Using VASP 6.6.1 at the r2SCAN level, we computed the band gap, electron affinity, surface energy and mean nearest-neighbour distance of 15 films that contain tellurium. The table collects these results.

```
crystal            crystal structure    film  band gap (eV)  electron affinity (eV)  surface energy (J/m²)  mean nearest-neighbour distance (Å)
GaCuTe2(110)                   I-42d   6.4 Å            0.6                     4.6                    0.4                                 2.55
CdHg4Te5(100)                  I-4m2   6.9 Å            1.0                     4.1                    0.2                                 2.80
HgCdTe2(11-20)                   R3m   7.0 Å            1.3                     4.0                    0.2                                 2.79
Cd2TeSe(11-20)                  P3m1   8.9 Å            1.9                     3.9                    0.2                                 2.66
MgCdHgTe3(010)                  Imm2   9.2 Å            1.6                     3.9                    0.3                                 2.77
Sn3TeSeS(11-20)                 P3m1   8.5 Å            1.0                     3.7                    0.1                                 2.73
Pb3TeSe2(001)                   Immm  13.2 Å            1.2                     3.6                    0.3                                 2.94
ZnCd2TeSe2(11-20)               P3m1   4.4 Å            2.4                     3.5                    0.3                                 2.52
MgCdTe2(11-20)                   R3m   9.2 Å            2.4                     3.5                    0.3                                 2.76
ZnAlSbTe(11-20)                  R3m   4.3 Å            2.1                     3.4                    0.4                                 2.60
ZnCdTeSe(11-20)                  R3m   4.3 Å            2.5                     3.3                    0.3                                 2.49
MgCd2Te2Se(010)                   Cm   4.5 Å            2.7                     3.3                    0.3                                 2.62
SnTe(001)                  rock salt   6.3 Å            0.8                     3.2                    0.1                                 2.90
MgTe(11-20)                 wurtzite  13.7 Å            3.3                     2.9                    0.4                                 2.76
K2Te(111)               antifluorite   4.8 Å            2.5                     1.1                    0.2                                 3.53
```

In most cases, the crystal with the larger electron affinity has the smaller band gap. Compare Cd2TeSe(11-20) with SnTe(001). Although Cd2TeSe(11-20) has the larger electron affinity of the two (3.9 eV against 3.2 eV), its band gap of 1.9 eV is larger than the 0.8 eV of SnTe(001). No crystal in the table exceeds MgTe(11-20) in band gap (3.3 eV), and none falls below GaCuTe2(110) (0.6 eV). Among the crystals that contain magnesium, 4 in number, the band gap averages 2.5 eV. The other crystals average 1.6 eV.